Crystals of space group P-3m1: calculated formation energy and maximum atomic spin moment

This memo covers 13 crystals of space group P-3m1. Their formation energy and maximum atomic spin moment come from PBE calculations run in VASP and are given in the table that follows. Unlike the other columns, the mean atomic mass needs no calculation, since the formula alone determines it.

```
crystal	formation energy (eV/atom)	mean atomic mass (u)	max. spin moment of an atom (μB)
ZrTiCr4	-0.041	57.85	0.00
NiCu	0.028	61.12	0.47
Hg3Ru9BC2	0.367	103.08	0.48
Sr2ZrVS6	-1.459	50.98	0.56
NiCu3Pt2	-0.073	106.58	0.71
Co3Ni2Cu	0.014	59.62	1.70
Co3Ni2Ag	0.152	67.01	1.74
CaGaFe	0.014	55.22	2.46
Fe5Pt	0.075	79.05	2.79
MnCo2RuGe2	-0.219	69.86	3.12
Na2LiFeF6	-2.481	22.28	4.13
Mn2NiO3	-1.121	36.09	4.26
MnZnS2	-0.486	46.11	4.29
```

Sorting by formation energy and by mean atomic mass gives broadly similar orders, since crystals with a higher formation energy tend to have a higher mean atomic mass. When NiCu and NiCu3Pt2 are compared, the tendency is reversed: NiCu has the higher formation energy, 0.028 eV/atom against -0.073 eV/atom, yet its mean atomic mass is lower, 61.12 u against 106.58 u. CaGaFe and MnCo2RuGe2 are a further exception. The formation energy is higher for CaGaFe (0.014 eV/atom) than for MnCo2RuGe2 (-0.219 eV/atom), but the mean atomic mass does not follow, since 55.22 u for CaGaFe is lower than 69.86 u for MnCo2RuGe2. The formation energy spans a range from -2.481 eV/atom for Na2LiFeF6 up to 0.367 eV/atom for Hg3Ru9BC2.